Crystals of 5 elements: density and band gap

This entry collects the density and band gap of 11 crystals of 5 elements. All values come from PBEsol calculations run in VASP 6.6.1.

\begin{tabular}{lrr}
\hline
crystal & density (g/cm³) & band gap (eV) \\
\hline
Mg2ZnCdSeS3 (Cm) & 3.62 & 1.977 \\
YSc3Si6N8O6 (Cm) & 3.75 & 2.453 \\
Cs2CdPbBr3Cl3 (R-3m) & 4.55 & 1.970 \\
AlGaIn2SeS3 (Pm) & 4.74 & 1.139 \\
Al2InBSb2As2 (Amm2) & 4.88 & 0.000 \\
HfTiZn2Cu4Se8 (C2) & 5.88 & 0.729 \\
Sr3CaTi2Pb2O12 (P-4) & 6.42 & 1.758 \\
HfIn2Cu2SnO8 (Imm2) & 7.28 & 0.000 \\
Hg6Pb2Te6SeS (R3m) & 7.74 & 0.271 \\
HfSiGePbO8 (Imm2) & 7.83 & 0.714 \\
TaNbVCN2 (Pm) & 9.43 & 0.000 \\
\hline
\end{tabular}

Sorting the table by band gap shows the density changing in the opposite direction in most cases, if not in all. Among the crystals that break the pattern are HfSiGePbO8 and Al2InBSb2As2, where a larger band gap for HfSiGePbO8 (0.714 eV against 0.000 eV) goes with a higher density (7.83 g/cm³ against 4.88 g/cm³). Of the crystals in the table, TaNbVCN2 has the highest density, at 9.43 g/cm³, and Mg2ZnCdSeS3 has the lowest, at 3.62 g/cm³.